Listed below are the formation energy and volume per atom of 7 crystals of space group C2. None of the values is taken from experiment: each was calculated with PBEsol, with the unnamed plane-wave code used for the runs.

| crystal | formation energy (eV/atom) | volume per atom (Å³) |
|---|---|---|
| HfTiN2 | -1.872 | 10.4 |
| Sc2BiSbS4 | -1.253 | 23.4 |
| Nb4As3P | -0.835 | 16.7 |
| Ni3Sb2PBr | -0.172 | 17.2 |
| Sn9Pb | -0.013 | 27.3 |
| In9Pb | 0.003 | 26.2 |
| Ge7SnPb6 | 0.249 | 31.2 |

Crystals with a larger volume per atom are generally found to have a higher formation energy as well, although the trend is not followed in every case. An exception to this is found in Sc2BiSbS4 and Nb4As3P. The volume per atom of Sc2BiSbS4 is larger (23.4 Å³ against 16.7 Å³), yet its formation energy is lower, at -1.253 eV/atom compared with -0.835 eV/atom. The highest formation energy in the table is found for Ge7SnPb6, at 0.249 eV/atom, and the lowest formation energy for HfTiN2, at -1.872 eV/atom.